Here we look at 9 crystals that contain silicon. The table shows their density of states near the Fermi level and mean nearest-neighbour distance. We calculated these values with PBEsol, using VASP 6.6.1. The column with the mean atomic mass needs no calculation. You can get it from the formula alone.

| crystal | structure | DOS within 0.2 eV of the Fermi level (states/eV per atom) | mean nearest-neighbour distance (Å) | mean atomic mass (u) |
|---|---|---|---|---|
| CaSi2 | rutile | 0.361 | 2.3728 | 32.1 |
| HfSi3Ge2C2 | Pmm2 | 0.330 | 2.0467 | 54.0 |
| Ni6SiSe2 | I4mm | 0.559 | 2.3607 | 59.8 |
| TaSi3Ge2C2 | Pm | 0.294 | 2.0512 | 54.3 |
| WSiO5 | Amm2 | 0.146 | 1.8150 | 41.7 |
| TiWMoSi3 | Amm2 | 0.159 | 2.6151 | 68.7 |
| PdSiGe | P4/nmm | 0.468 | 2.5254 | 69.0 |
| NbSiC2 | P-3m1 | 0.197 | 2.0113 | 36.3 |
| Si3Ge2Sn5 | R3m | 0.101 | 2.5358 | 82.3 |

The mean nearest-neighbour distance and the mean atomic mass tend to move together. Where the mean nearest-neighbour distance is larger, the mean atomic mass is usually higher too. A few crystals may not follow this. Be careful with this trend. For CaSi2, the mean nearest-neighbour distance is 2.3728 Å and the mean atomic mass is 32.1 u. For HfSi3Ge2C2, the mean nearest-neighbour distance is 2.0467 Å and the mean atomic mass is 54.0 u. Here the larger mean nearest-neighbour distance comes with a mean atomic mass that is lower. Which crystal has the largest mean nearest-neighbour distance? The answer is TiWMoSi3, with 2.6151 Å. The smallest mean nearest-neighbour distance is found for WSiO5, with 1.8150 Å.